## Mean nearest-neighbour distance and band gap of sheets that contain germanium

I ran SCAN calculations in VASP for 7 sheets that contain germanium, and the table gives the resulting mean nearest-neighbour distance and band gap.

```
crystal    mean nearest-neighbour distance (Å)  band gap (eV)
GeBi2Te4                                3.0276            1.1
GeSb2Te4                                2.9859            0.7
GeSe2                                   2.3817            1.0
MgGeSn2O4                               2.0481            2.8
MgGe2SnO4                               2.0191            2.8
MgGe3O4                                 1.9930            2.6
GeO                                     1.9081            3.0
```

There was a general tendency for a larger mean nearest-neighbour distance to go with a smaller band gap. One exception was MgGeSn2O4: its mean nearest-neighbour distance was larger than that of MgGe3O4 (2.0481 Å against 1.9930 Å), yet its band gap was larger (2.8 eV against 2.6 eV). In terms of mean nearest-neighbour distance, GeBi2Te4 was at the top with 3.0276 Å and GeO at the bottom with 1.9081 Å.